Maximum atomic spin moments of crystals that contain silver

Here we give the maximum atomic spin moments for 9 crystals that contain silver. These are calculated values, obtained with PBE in SIESTA. The atomic positions and cell shapes had already been relaxed with PBEsol, not with the method used for these calculations. Keep in mind that the mean atomic mass is taken from the formula and is not an output of the calculations.

```
crystal	mean atomic mass (u)	max. spin moment of an atom (μB)
In8Co2AgAu (P422)	111.8	0.47
InCo3CuAg (P3m1)	77.2	1.40
InCoCuAg (P3m1)	86.3	1.52
In2Co3Cu3Ag3Pd (P3m1)	85.6	1.62
CoAg (P4/nmm)	83.4	1.66
InCo3Cu3Ag3Pd2 (P3m1)	84.9	1.67
Co3Ag5PdSn3 (P3m1)	98.2	1.72
Co4Ag5Sn3 (P3m1)	94.3	1.75
CrAgS2 (R3m)	56.0	2.81
```

CrAgS2 has the largest maximum atomic spin moment in the set, at 2.81 μB, while the smallest maximum atomic spin moment belongs to In8Co2AgAu, at 0.47 μB. No clear relation between maximum atomic spin moment and mean atomic mass shows up in this table. Averaged over the 5 crystals that contain indium, the maximum atomic spin moment is 1.34 μB. For the remaining crystals the mean is 1.98 μB.